A survey of maximum atomic spin moment, gap between filled and empty levels and maximum shift of a host atom in point defects in crystals that contain hafnium

Listed below are 6 point defects in crystals that contain hafnium together with their maximum atomic spin moment, gap between filled and empty levels and maximum shift of a host atom, as calculated with PBEsol in the unnamed code.

```
crystal    crystal structure                                      defect  max. spin moment of an atom (μB)  gap between filled and empty levels (eV)  max. shift of a host atom (Å)
ZrHfSi2O8               C2/m                Si vacancy, cell of 35 atoms                               1.3                                       0.7                          0.903
ZrHfGe2O8                I-4  Ge vacancy (site 2 of 2), cell of 23 atoms                               0.6                                       0.3                          0.188
ZrHfTi2O8                 Cm  Ti vacancy (site 1 of 2), cell of 35 atoms                               0.9                                       0.1                          0.495
ZrHf3O8                I-42m  Hf vacancy (site 1 of 2), cell of 23 atoms                               0.6                                       0.0                          0.176
HfSiO4                I4_1/a            H interstitial, cell of 25 atoms                               0.1                                       0.0                          0.157
HfVO4                   P2_1   O vacancy (site 4 of 4), cell of 23 atoms                               1.2                                       0.0                          0.235
```

In this set, no crystal exceeds the Si vacancy in ZrHfSi2O8 in maximum shift of a host atom (0.903 Å), and none falls below the H interstitial in HfSiO4 (0.157 Å). There is a general tendency for the maximum shift of a host atom to be larger where the maximum atomic spin moment is larger. One exception is the O vacancy in HfVO4: its maximum atomic spin moment of 1.2 μB is larger than that of the Ti vacancy in ZrHfTi2O8 (0.9 μB), but its maximum shift of a host atom, 0.235 Å, is smaller than the 0.495 Å of the Ti vacancy in ZrHfTi2O8.